We compute the defect formation energy and maximum gap near the Fermi level of 15 point defects in crystals that contain sulfur with PBE+D3(BJ), using GPAW, and collect the results in the table below.

| crystal | crystal structure | defect | defect formation energy (eV) | max. gap near the Fermi level (eV) |
|---|---|---|---|---|
| W2Se3S | P3m1 | S-on-W antisite (next to 6 Se), cell of 24 atoms | 4.5 | 0.2 |
| Sn2SeS3 | Cm | S vacancy (site 1 of 3), +0.75% biaxial strain in the (100) plane, cell of 35 atoms | 2.0 | 0.2 |
| W3MoSe4S4 | Cm | Se interstitial, cell of 25 atoms | 3.2 | 0.3 |
| HfS2 | CdI2 type | Hf interstitial, −3% biaxial strain in the (0001) plane, cell of 28 atoms | -1.5 | 0.3 |
| BiSb3Te3S3 | Cm | Li interstitial, cell of 31 atoms | -0.9 | 0.4 |
| GaIn3Se3S | P3m1 | In-on-Ga antisite, cell of 32 atoms | 0.1 | 0.4 |
| TiSnS4 | P3m1 | S-on-Sn antisite, cell of 24 atoms | 2.5 | 0.4 |
| ZrHfSe2S2 | Pm | S-on-Se antisite (next to 2 Hf and 1 Zr), cell of 24 atoms | -0.5 | 0.5 |
| In2SeS | R3m | S vacancy, cell of 27 atoms | 2.6 | 0.6 |
| Mo4SeS7 | Cm | Se-on-S antisite (site 2 of 7), cell of 24 atoms | 0.5 | 0.7 |
| Mo2Se3S | P3m1 | Li interstitial, cell of 25 atoms | -0.7 | 0.7 |
| WMoS4 | P-6m2 | F interstitial, cell of 25 atoms | -0.1 | 0.7 |
| SeS | P2 | O interstitial, cell of 25 atoms | -0.6 | 0.8 |
| ZrHf2S6 | P-3m1 | S-on-Zr antisite, cell of 36 atoms | 6.2 | 0.9 |
| Al2SeS | P-6m2 | Se interstitial, cell of 33 atoms | -0.2 | 1.1 |

No systematic connection between defect formation energy and maximum gap near the Fermi level appears in these data. Defect energies refer to neutral defects, with atoms exchanged with the pure elements.